**Calculated electron affinity, band gap and ionisation energy of sheets that contain tin**

For 9 sheets that contain tin, the electron affinity, band gap and ionisation energy given below were obtained from HSE06@PBE calculations carried out in GPAW 26.7.0. The crystal structures used here had previously been relaxed with r2SCAN+D3(BJ).

```
crystal                       form  electron affinity (eV)  band gap (eV)  ionisation energy (eV)
ZrHfSn2S8                 2 layers                     5.0            2.2                     7.2
GeSn3Se8              single layer                     5.2            1.1                     6.3
Hf2SnS6                   2 layers                     5.3            1.9                     7.1
ZrSn3S8               single layer                     5.4            1.8                     7.3
HfSn2S6                   2 layers                     5.3            1.9                     7.2
SnO                       2 layers                     2.9            2.9                     5.8
SnS2                  single layer                     4.9            2.4                     7.3
SnSe2      turned 180°, Se over Se                     5.1            1.3                     6.4
GeSnS4                    2 layers                     4.3            2.2                     6.5
```

The band gap ranges from 1.1 eV for GeSn3Se8 to 2.9 eV for SnO. Electron affinity and band gap are negatively correlated in this set: crystals whose electron affinity is larger mostly have a smaller band gap. One exception concerns Hf2SnS6 and SnSe2. The electron affinity is larger for Hf2SnS6 (5.3 eV) than for SnSe2 (5.1 eV), whereas the band gap is larger for Hf2SnS6 (1.9 eV) than for SnSe2 (1.3 eV). For GeSn3Se8 and Hf2SnS6, the electron affinity is almost the same (5.2 eV versus 5.3 eV), whereas the band gap differs clearly (1.1 eV versus 1.9 eV).